We calculated the density and mean nearest-neighbour distance of 10 crystals of space group F-43m. The method was PBE, and the runs were done in VASP.

| crystal | density (g/cm³) | mean nearest-neighbour distance (Å) |
|---|---|---|
| AlCoCuIr | 11.17 | 2.55 |
| ZrHfMo4 | 9.93 | 2.84 |
| CuAgPdSn | 9.80 | 2.79 |
| Ag2Te | 7.77 | 2.88 |
| BaHfTiSnO6 | 7.08 | 2.18 |
| BaLiPrTeO6 | 6.52 | 2.13 |
| BaSrZrSnO6 | 6.05 | 2.26 |
| Cr4AlAgS8 | 3.85 | 2.35 |
| GaAlP2 | 3.16 | 2.38 |
| CuSO4 | 2.16 | 1.55 |

The mean nearest-neighbour distance and the density tend to move together. A larger mean nearest-neighbour distance usually comes with a higher density. There can be exceptions. Ag2Te and AlCoCuIr break the pattern. The mean nearest-neighbour distance of Ag2Te is larger: 2.88 Å against 2.55 Å. But its density is lower: 7.77 g/cm³ against 11.17 g/cm³. In the table, Ag2Te has the largest mean nearest-neighbour distance. That value is 2.88 Å. At the other end sits CuSO4, with 1.55 Å.